# Debye temperature and minimum optical phonon frequency of crystals that contain titanium

The following table collects calculated Debye temperature and minimum optical phonon frequency for 16 crystals that contain titanium. We obtain them with PBEsol in the unnamed code.

| crystal | structure | elastic Debye temperature (K) | min. optical phonon at Γ (cm⁻¹) |
|---|---|---|---|
| Cs4TiGeCl12 | R-3m | 144.3 | 27.2 |
| TiAg3 | P6_3/mmc | 262.6 | 71.0 |
| HfTiGe2 | P-6m2 | 332.8 | 80.8 |
| Zr2TiPtSi4 | Pm | 343.9 | 79.2 |
| Ti2NiMo | P4/mmm | 360.1 | 113.9 |
| TiCuRu2 | P4/mmm | 409.7 | 65.3 |
| TiMo3 | Cmmm | 430.7 | 110.9 |
| TiAlCu2 | P4/mmm | 454.0 | 145.2 |
| Sc2TiSnO7 | Cm | 456.4 | 80.7 |
| TiTaSi3Ge | C2 | 555.6 | 134.9 |
| Ca2Ti2O5 | P4/mmm | 619.0 | −121.4 |
| ZrTiWSi6 | P2 | 621.7 | 115.2 |
| BaSr2Ti3O9 | P-3m1 | 661.4 | −113.7 |
| Ti4CN2 | I-4m2 | 749.9 | 233.4 |
| TiV3O8 | C2/m | 768.8 | −244.1 |
| Ti2VC2N | I4mm | 971.0 | 238.8 |

The minimum optical phonon frequency does not follow the Debye temperature in any clear way here. If we average over the 4 crystals that contain oxygen, we obtain a minimum optical phonon frequency of −99.6 cm⁻¹. The remaining crystals give 118.0 cm⁻¹. Ca2Ti2O5 and ZrTiWSi6 have nearly the same Debye temperature (619.0 K and 621.7 K) but clearly different minimum optical phonon frequencies (−121.4 cm⁻¹ and 115.2 cm⁻¹). Of all entries, Ti2VC2N has the highest minimum optical phonon frequency, at 238.8 cm⁻¹, and TiV3O8 the lowest minimum optical phonon frequency, at −244.1 cm⁻¹. Where the table gives a negative frequency, the mode is in fact imaginary. The structure then does not sit at a stable point in this form.